Here we collect the density of states near the Fermi level and mean nearest-neighbour distance of 10 crystals that contain boron. The values come from calculations with PBE, run in VASP.

| crystal | structure | DOS within 0.2 eV of the Fermi level (states/eV per atom) | mean nearest-neighbour distance (Å) |
|---|---|---|---|
| TaGe2B | R3m | 0.8 | 2.206 |
| Ti3NbB4 | Pm | 0.5 | 2.093 |
| Sc3PbB | Pm-3m | 0.3 | 2.537 |
| HfB2 | P6/mmm | 0.1 | 2.049 |
| Sc4BN5 | R-3m | 0.0 | 2.160 |
| Pd5B | I4/mmm | 0.7 | 2.266 |
| AuB3Sb3 | Pm | 0.4 | 2.004 |
| LaVBN | P4/nmm | 0.7 | 1.974 |
| Ga3BSb4 | R3m | 0.0 | 2.536 |
| In2B2AsN3 | Pmm2 | 0.2 | 1.865 |

The density of states near the Fermi level and the mean nearest-neighbour distance appear unrelated in this table. Sc3PbB has the largest mean nearest-neighbour distance in the table, 2.537 Å. In2B2AsN3 has the smallest, 1.865 Å.